Here we collect calculated maximum gap near the Fermi level and change in volume per atom for 8 lead-doped crystals. The calculations used PBE and were run in VASP.

| crystal | crystal structure | defect | max. gap near the Fermi level (eV) | change in volume (%) |
|---|---|---|---|---|
| Ga2In3P5 | R3m | Pb-doped, cell of 30 atoms | 0.274 | 1.86 |
| Sc4AlN5 | R-3m | Pb-doped, cell of 40 atoms | 0.321 | 2.78 |
| Al3Ga3AsP5 | Cm | Pb-doped, cell of 24 atoms | 0.403 | 3.53 |
| In2CdO4 | spinel | Pb-doped, cell of 28 atoms | 0.449 | 2.05 |
| AlInP2 | R3m | Pb-doped, cell of 28 atoms | 0.702 | 1.52 |
| Ga2CdO4 | spinel | Pb-doped, cell of 28 atoms | 0.740 | 4.49 |
| Al2GaN3 | Pmmm | Pb-doped, cell of 48 atoms | 1.274 | 4.16 |
| Sc2AlInN4 | P2/m | Pb-doped, cell of 32 atoms | 1.308 | 1.75 |

Knowing the change in volume per atom of a crystal in this table tells you little about its maximum gap near the Fermi level. The 3 crystals that contain nitrogen have a mean maximum gap near the Fermi level of 0.968 eV, compared with 0.514 eV for the others. Of all the crystals listed, Pb-doped Sc2AlInN4 has the largest maximum gap near the Fermi level, at 1.308 eV. The smallest value belongs to Pb-doped Ga2In3P5, at 0.274 eV.